# Calculated density of states near the Fermi level and Fermi velocity across crystals of two elements

For 11 crystals of two elements, the table gives the density of states near the Fermi level and Fermi velocity that VASP 6.6.1 yields at the PBE+D3(BJ) level. The structures come from a prior relaxation with PBE. The column for mean atomic mass follows directly from each formula and involves no calculation of the crystal.

| crystal | structure | DOS within 0.2 eV of the Fermi level (states/eV per atom) | mean Fermi velocity (×10⁵ m/s) | mean atomic mass (u) |
|---|---|---|---|---|
| AlCu | Pmmn | 0.3 | 8.5 | 45 |
| Ca2N | R-3m | 0.3 | 4.6 | 31 |
| AlAg | WC type | 0.3 | 9.9 | 67 |
| Cu3Au | Cu3Au type | 0.3 | 8.6 | 97 |
| LaMg | CsCl type | 1.1 | 3.5 | 82 |
| SiC | rock salt | 0.2 | 5.0 | 20 |
| LiAl3 | Cu3Au type | 0.3 | 12.0 | 22 |
| NaTl | CsCl type | 0.5 | 9.7 | 114 |
| Si3C | P3m1 | 0.2 | 4.9 | 24 |
| LiZn | Fd-3m | 0.3 | 9.9 | 36 |
| LiIn2 | CdI2 type | 0.3 | 9.5 | 79 |

At 12.0 ×10⁵ m/s, the Fermi velocity of LiAl3 exceeds that of every other crystal here, and at 3.5 ×10⁵ m/s, the Fermi velocity of LaMg falls below all the rest. The density of states near the Fermi level does not follow the Fermi velocity in any clear way here. The mean Fermi velocity reaches 10.5 ×10⁵ m/s among the 3 crystals that contain lithium and 6.8 ×10⁵ m/s among the rest.